Ionisation energy, band gap and electron affinity of films with (001) faces that contain oxygen, calculated values

This entry collects the ionisation energy, band gap and electron affinity of 8 films with (001) faces that contain oxygen. The values are results of HSEsol calculations performed with VASP. Structural relaxation preceded these calculations and was carried out with PBE.

\begin{tabular}{lrrrrr}
\hline
crystal & crystal structure & film & ionisation energy (eV) & band gap (eV) & electron affinity (eV) \\
\hline
Sr3Mn2O5(001) & – & 13 Å, Mn at the surface & 6.2 & 2.0 & 4.22 \\
TiO2(001) & P4\_2/mnm & 4.5 Å & 6.5 & 2.9 & 3.55 \\
Si5S2O8(001) & – & 9 Å, S at the surface & 7.9 & 4.1 & 3.86 \\
MgO(001) & Pm-3n & 6.6 Å & 5.1 & 1.6 & 3.51 \\
SiGeO4(001) & P2\_1/c & 9.4 Å & 8.5 & 4.5 & 4.04 \\
Si5Te2O8(001) & – & 9 Å, Te at the surface & 6.3 & 2.4 & 3.89 \\
ZrTiO4(001) & P2/c & 7.7 Å & 7.3 & 4.0 & 3.32 \\
SiO2(001) & P4\_12\_12 & 7.1 Å & 9.4 & 5.2 & 4.15 \\
\hline
\end{tabular}

Of the crystals in the table, Sr3Mn2O5(001) has the largest electron affinity, at 4.22 eV, and ZrTiO4(001) the smallest, at 3.32 eV. The values of the band gap and those of the electron affinity vary independently of one another, as far as this table shows.